Results for crystals that contain thorium: density, density of states near the Fermi level and Fermi velocity

I ran LDA calculations in VASP for 6 crystals that contain thorium, and the table gives the resulting density, density of states near the Fermi level and Fermi velocity. Measured volumes are generally somewhat larger than those from LDA, and measured densities correspondingly somewhat lower.

| crystal | structure | density (g/cm³) | DOS within 0.2 eV of the Fermi level (states/eV per atom) | mean Fermi velocity (×10⁵ m/s) |
|---|---|---|---|---|
| ThSi | P6_3/mmc | 6.7 | 0.5 | 2.72 |
| ThAl | Cmcm | 8.5 | 1.0 | 3.56 |
| ThGa2 | P6/mmm | 9.7 | 0.2 | 4.68 |
| ThSi2 | P6/mmm | 8.1 | 0.5 | 5.97 |
| ThIr | Cmcm | 15.7 | 0.6 | 6.19 |
| ThN | rock salt | 12.3 | 0.5 | 7.42 |

The highest density in the table belongs to ThIr (15.7 g/cm³), and the lowest to ThSi (6.7 g/cm³). As a rule, though not without exceptions, a higher Fermi velocity goes together with a higher density in this table. This does not hold for ThSi2 and ThAl. Although the Fermi velocity of ThSi2 is higher (5.97 ×10⁵ m/s compared with 3.56 ×10⁵ m/s), its density is lower (8.1 g/cm³ compared with 8.5 g/cm³).